Below you'll find 12 point defects in crystals that contain thallium with their change in volume per atom and distance to the site's neighbours. These are calculated values. The method was PET-OMAD-S, run in UPET 0.3.1.

\begin{tabular}{lrrrr}
\hline
crystal & crystal structure & defect & change in volume (\%) & mean distance to neighbours (Å) \\
\hline
TlNi2S2 & I4/mmm & Cl-doped, cell of 25 atoms & 3.8 & 3.0733 \\
LiTlNi2 & P6\_3/mmc & Cd-doped, cell of 24 atoms & 2.5 & 2.5566 \\
LiTlGe & P6\_3mc & 25\% Sn & 1.0 & 3.1287 \\
Lu2TlAg & Heusler & 25\% Au & -0.3 & 3.0924 \\
TlBAsP & R3m & 7.69\% Ge & -0.5 & 2.2062 \\
TlMo3Se3 & P6\_3/m & In-doped, cell of 28 atoms & -0.6 & 3.4600 \\
Zr3Tl & Pm-3n & Au-doped, cell of 32 atoms & -0.9 & 3.0511 \\
CaTl & CsCl type & 3.12\% Hf & -0.9 & 3.1307 \\
Li6Tl5Cd & P3m1 & Ge-doped, cell of 36 atoms & -1.2 & 3.0669 \\
TlBiSeS & R3m & Pt-doped, cell of 28 atoms & -2.3 & 2.7395 \\
TlAgTe & Pnma & As-doped, cell of 24 atoms & -2.8 & 2.6364 \\
InTl & R-3m & 25\% Cd & -3.1 & 3.3356 \\
\hline
\end{tabular}

I see no clear relation between change in volume per atom and distance to the site's neighbours in this table.